The table below lists the volume per atom and effective hole mass of 11 crystals of space group Immm, all calculated with PBEsol in GPAW 26.7.0.

| crystal | volume per atom (Å³) | hole mass (mₑ) |
|---|---|---|
| TiGe3O8 | 9.7 | 1.5 |
| Ge3SnO8 | 10.1 | 1.3 |
| Zr2HfSiO8 | 11.4 | 1.7 |
| HfGeSn2O8 | 11.6 | 1.6 |
| Hf2SeN2 | 17.3 | 0.4 |
| Na2PtS2 | 19.7 | 1.1 |
| Na5Br2Cl3 | 23.5 | 1.3 |
| CdPb2S3 | 23.6 | 0.2 |
| MgPb2Se2S | 25.0 | 0.3 |
| GaSnCl5 | 27.5 | 0.6 |
| Rb2CdICl3 | 35.3 | 0.6 |

Of the crystals listed, Zr2HfSiO8 has the largest effective hole mass (1.7 mₑ), while the smallest effective hole mass belongs to CdPb2S3 (0.2 mₑ). The volume per atom and the effective hole mass broadly move in opposite directions. Where the volume per atom is larger, the effective hole mass is usually smaller. The trend does not hold for every pair. For Rb2CdICl3 the volume per atom is 35.3 Å³, larger than the 23.6 Å³ of CdPb2S3, but the effective hole mass of Rb2CdICl3 is 0.6 mₑ, which is larger than the 0.2 mₑ found for CdPb2S3. The same kind of departure appears for Zr2HfSiO8 and TiGe3O8. The volume per atom is larger for Zr2HfSiO8 than for TiGe3O8 (11.4 Å³ and 9.7 Å³), and yet the effective hole mass of Zr2HfSiO8 is larger (1.7 mₑ, compared with 1.5 mₑ). Na5Br2Cl3 and CdPb2S3 have almost the same volume per atom, 23.5 Å³ and 23.6 Å³, yet their values of the effective hole mass differ clearly, at 1.3 mₑ and 0.2 mₑ. Averaged over the 4 crystals that contain oxygen, the effective hole mass is 1.5 mₑ, compared with 0.6 mₑ for the others.